Density and band gap for a set of crystals that contain scandium

For 12 crystals that contain scandium, the density and band gap given here were calculated with PBEsol, using VASP.

| crystal | structure | density (g/cm³) | band gap (eV) |
|---|---|---|---|
| ScN | P4_2/mnm | 3.4 | 1.9 |
| YSc2AlO6 | Cm | 4.2 | 3.7 |
| Sc5Al3N8 | Cmm2 | 4.3 | 0.5 |
| YSc2AlO6 | R3 | 4.4 | 4.4 |
| Sc3Zr2N3O4 | Immm | 4.5 | 0.2 |
| Sc2ZrAs2S2 | Pmmm | 4.5 | 0.0 |
| ScV2GaO8 | P-1 | 4.7 | 1.9 |
| Sc2InN3 | P2_1/m | 5.9 | 1.2 |
| ScMnNi2P2 | Pmn2_1 | 6.2 | 0.0 |
| Sc2Zr4GaTe2 | Amm2 | 6.8 | 0.0 |
| ScTaSn2 | Pmn2_1 | 9.1 | 0.0 |
| ScTaNb2Mn2 | Imm2 | 9.1 | 0.0 |

Separating the 3 crystals that contain aluminium from the others gives mean density values of 4.3 g/cm³ and 6.0 g/cm³ respectively. A tendency can be seen for the band gap to be smaller in those crystals whose density is higher. An exception is YSc2AlO6 (R3) compared with ScN: its density is higher, 4.4 g/cm³ against 3.4 g/cm³, yet its band gap, 4.4 eV, is larger than the 1.9 eV of ScN. ScV2GaO8 and Sc5Al3N8 likewise depart from the tendency: ScV2GaO8 has the higher density (4.7 g/cm³ against 4.3 g/cm³), but its band gap of 1.9 eV is larger than that of Sc5Al3N8, which is 0.5 eV.

Band gaps from PBEsol usually underestimate the measured values.